Memo on mean nearest-neighbour distance, density and effective electron mass of crystals that contain oxygen

The table below lists the mean nearest-neighbour distance, density and effective electron mass of 10 crystals that contain oxygen, which I calculated with PBE in the unnamed code.

| crystal | structure | mean nearest-neighbour distance (Å) | density (g/cm³) | electron mass (mₑ) |
|---|---|---|---|---|
| Ga2P3H3O9 | P6_3/m | 1.54 | 3.00 | 0.8 |
| YAl6InO12 | P1 | 1.84 | 4.17 | 0.4 |
| LaGdV2O8 | I-4m2 | 1.84 | 4.93 | 1.2 |
| LiScO2 | P6_3/mmc | 1.86 | 2.75 | 0.6 |
| SiGeSn2O8 | Immm | 1.88 | 6.05 | 0.2 |
| MgZnSnO4 | Pmc2_1 | 1.98 | 5.43 | 0.2 |
| Na5Li2AgO4 | C2/m | 2.15 | 2.81 | 0.6 |
| SrCaZr2O6 | Cmmm | 2.19 | 4.87 | 0.6 |
| Zr3HfO8 | I4/mmm | 2.21 | 7.21 | 0.9 |
| Ca3Zn2O5 | R-3m | 2.29 | 4.45 | 0.3 |

There is no consistent pattern linking effective electron mass to mean nearest-neighbour distance among these entries.